### Computed density and mean nearest-neighbour distance for crystals of space group P4/mmm

This brief covers 18 crystals of space group P4/mmm. Their density and mean nearest-neighbour distance, as listed in the table, were calculated with r2SCAN+D3(BJ) in the unnamed code. Mean atomic mass is included as a quantity fixed by the formula, independent of the calculations.

```
crystal    density (g/cm³)  mean nearest-neighbour distance (Å)  mean atomic mass (u)
AuPt                20.265                                 2.81                196.03
TaMoC2              11.737                                 2.20                 75.23
NbRh                10.552                                 2.77                 97.91
InAg6Sn             10.064                                 2.92                110.09
Zr4AgAu              8.885                                 2.99                111.62
AlAuO2               8.558                                 2.00                 63.99
TiAlRu2              8.423                                 2.60                 69.25
ZrNbN2               7.825                                 2.24                 53.04
LaCuMo2O6            6.728                                 2.11                 49.04
ZrTiN2               6.424                                 2.21                 41.78
ScAgO2               5.530                                 2.17                 46.21
Cs2AuPI6             5.502                                 3.05                125.52
Cs2AuPBr6            5.184                                 2.83                 97.32
BaSrTe2              4.946                                 3.43                120.04
Ti4Al5Ag             4.569                                 2.80                 43.42
SrCaSbI              4.410                                 3.18                 94.09
ScAlN2               4.194                                 2.14                 24.99
Li2ClF               2.265                                 2.28                 17.08
```

In general, the mean nearest-neighbour distance is larger where the mean atomic mass is higher, although the trend is not strict. AlAuO2 and Li2ClF run against this tendency. The mean atomic mass of AlAuO2 is higher (63.99 u against 17.08 u), yet its mean nearest-neighbour distance is smaller (2.00 Å against 2.28 Å). The mean nearest-neighbour distance ranges from 2.00 Å for AlAuO2 to 3.43 Å for BaSrTe2.